I calculated change in volume per atom and maximum gap near the Fermi level for 11 point defects in crystals that contain lithium with r2SCAN, using the unnamed code. The results are collected in the table below.

<table>
<tr><th>crystal</th><th>crystal structure</th><th>defect</th><th>change in volume (%)</th><th>max. gap near the Fermi level (eV)</th></tr>
<tr><td>NaLiNb2O6</td><td>R3</td><td>N-doped, cell of 40 atoms</td><td>0.5</td><td>1.450</td></tr>
<tr><td>LiAuTe</td><td>Fddd</td><td>Mg-doped, cell of 24 atoms</td><td>-3.1</td><td>0.607</td></tr>
<tr><td>LiLa2FeO6</td><td>R-3</td><td>Sr-doped, cell of 40 atoms</td><td>-0.1</td><td>1.187</td></tr>
<tr><td>Li2PNO2</td><td>Cmc2_1</td><td>Ge-doped, cell of 36 atoms</td><td>3.1</td><td>5.271</td></tr>
<tr><td>LiNbO2</td><td>P6_3/mmc</td><td>P-doped, cell of 32 atoms</td><td>5.7</td><td>1.445</td></tr>
<tr><td>Na4Li2MnCl8</td><td>I4/mmm</td><td>Br-doped, cell of 30 atoms</td><td>1.5</td><td>3.699</td></tr>
<tr><td>LiF</td><td>rock salt</td><td>Zn-doped, cell of 54 atoms</td><td>4.3</td><td>5.957</td></tr>
<tr><td>LiGe2N3</td><td>Cmc2_1</td><td>Al-doped, cell of 36 atoms</td><td>0.5</td><td>2.533</td></tr>
<tr><td>LiNbO3</td><td>R3c</td><td>7.14% Cu</td><td>0.5</td><td>1.655</td></tr>
<tr><td>Li2SiO3</td><td>Cmc2_1</td><td>Cd-doped, cell of 36 atoms</td><td>5.7</td><td>4.114</td></tr>
<tr><td>LiCr3O8</td><td>Pnnm</td><td>Be-doped, cell of 48 atoms</td><td>-0.7</td><td>0.909</td></tr>
</table>

Sorting by maximum gap near the Fermi level shows a tendency: the crystals with a larger maximum gap near the Fermi level mostly have a larger change in volume per atom. An exception is Br-doped Na4Li2MnCl8: its maximum gap near the Fermi level (3.699 eV) is larger than that of P-doped LiNbO2 (1.445 eV), yet its change in volume per atom (1.5 %) is smaller than that of P-doped LiNbO2 (5.7 %).